Below you'll find maximum atomic spin moment and maximum gap near the Fermi level of 10 point defects in crystals that contain manganese, as calculated with r2SCAN in VASP 6.6.1. All calculations start from structures already relaxed with PBEsol.

```
crystal     crystal structure                        defect  max. spin moment of an atom (μB)  max. gap near the Fermi level (eV)
Na14Mn2O9                 P-3     P-doped, cell of 25 atoms                              4.01                                0.27
Cs2Mn3S4                 Ibam                      16.7% Fe                              4.38                                0.30
MnMoO4                   P2/c    Fe-doped, cell of 24 atoms                              4.28                                0.35
NaMnO2                    P-1  Mn vacancy, cell of 31 atoms                              3.63                                0.67
CsMnSb                 P4/nmm    Bi-doped, cell of 24 atoms                              4.13                                0.95
TiMnO3                    R3c    Bi-doped, cell of 40 atoms                              4.39                                0.96
K2MnS2                   Ibam                        25% Ba                              3.96                                1.00
MnCO3                    R-3c    Ga-doped, cell of 40 atoms                              4.55                                1.34
MnO                      R-3m  Mn vacancy, cell of 27 atoms                              4.44                                1.55
Li2MgMn3O8               R-3m  Li vacancy, cell of 27 atoms                              2.85                                1.67
```

Maximum atomic spin moment and maximum gap near the Fermi level show no clear relation here. Similar maximum atomic spin moment doesn't guarantee similar maximum gap near the Fermi level. For Cs2Mn3S4 with 16.7% Fe and Bi-doped TiMnO3, the maximum atomic spin moment is 4.38 μB and 4.39 μB, while the maximum gap near the Fermi level is 0.30 eV and 0.96 eV. Of all entries, the Li vacancy in Li2MgMn3O8 shows the largest maximum gap near the Fermi level, 1.67 eV, and P-doped Na14Mn2O9 the smallest, 0.27 eV.